Table of change in volume per atom and density of states near the Fermi level for point defects in crystals that contain lanthanum

This table gives change in volume per atom and density of states near the Fermi level for 10 point defects in crystals that contain lanthanum. They were computed in CP2K at the PBE level.

```
crystal,crystal structure,defect,change in volume (%),DOS within 0.4 eV of the Fermi level (states/eV per atom)
LaPt2Si2,P4/nmm,25% Pd,0.1,0.472
LaB6,Pm-3m,8.33% Al,10.6,0.134
LaRh2B2C,I4/mmm,"Lu-doped, cell of 30 atoms",-1.6,0.360
LaRu2P2,I4/mmm,10% Ag,1.7,0.518
LaNi2As2,P4/nmm,12.5% Si,-0.5,0.513
LaS,rock salt,3.7% Se,0.4,0.448
LaTi3Si4,Pm,25% Sb,7.4,0.649
LaPd2Ge2,Fmmm,"25% Al, +1.6% biaxial strain in the (110) plane",-0.4,0.628
LaRu3B2,P6/mmm,16.7% Y,-0.5,0.733
La2Pd3IrGe4,P4mm,25% Zn,-0.3,0.625
```

Sorting the crystals by density of states near the Fermi level reveals no clear pattern in the change in volume per atom. The largest change in volume per atom in the table belongs to LaB6 with 8.33% Al, at 10.6 %, and the smallest to Lu-doped LaRh2B2C, at -1.6 %.